**Calculated net spin moment per atom, work function and density of states near the Fermi level for films that contain manganese**

Below are net spin moment per atom, work function and density of states near the Fermi level of 10 films that contain manganese. All values were calculated with WC using GPAW 26.7.0. The calculations used structures previously relaxed with PBEsol.

```
crystal,crystal structure,film,net moment per atom (μB),work function (eV),DOS within 0.2 eV of the Fermi level (states/eV per atom)
Y2Mn2AlSb(010),Amm2,7.9 Å,0.8,3.43,0.85
BaMn2P2(101),–,"7 Å, P at the surface",0.8,3.97,0.78
MnFe5(100),C2/m,3.4 Å,2.4,4.10,1.41
MnSi(001),P2_13,8.9 Å,0.8,4.34,0.56
MnFeSeS(11-20),R3m,5.2 Å,1.3,4.36,0.76
MnZn(110),CsCl type,4.2 Å,1.6,4.51,1.42
MnAl2Cu(110),P4/mmm,7.9 Å,0.6,4.64,0.57
MnCoNiPd(110),Pmm2,8.5 Å,1.6,4.85,0.98
MnP(100),Pnma,7.7 Å,0.8,4.86,0.84
MnFe3(110),P4/mmm,7.8 Å,2.0,4.98,1.18
```

Where the net spin moment per atom is larger, the density of states near the Fermi level is usually higher too. The trend breaks for MnFeSeS(11-20) and Y2Mn2AlSb(010). Although the net spin moment per atom of MnFeSeS(11-20) is larger, at 1.3 μB against 0.8 μB, its density of states near the Fermi level of 0.76 states/eV per atom is lower than the 0.85 states/eV per atom of Y2Mn2AlSb(010). Of all entries, MnZn(110) reaches the highest density of states near the Fermi level (1.42 states/eV per atom), while MnSi(001) has the lowest (0.56 states/eV per atom).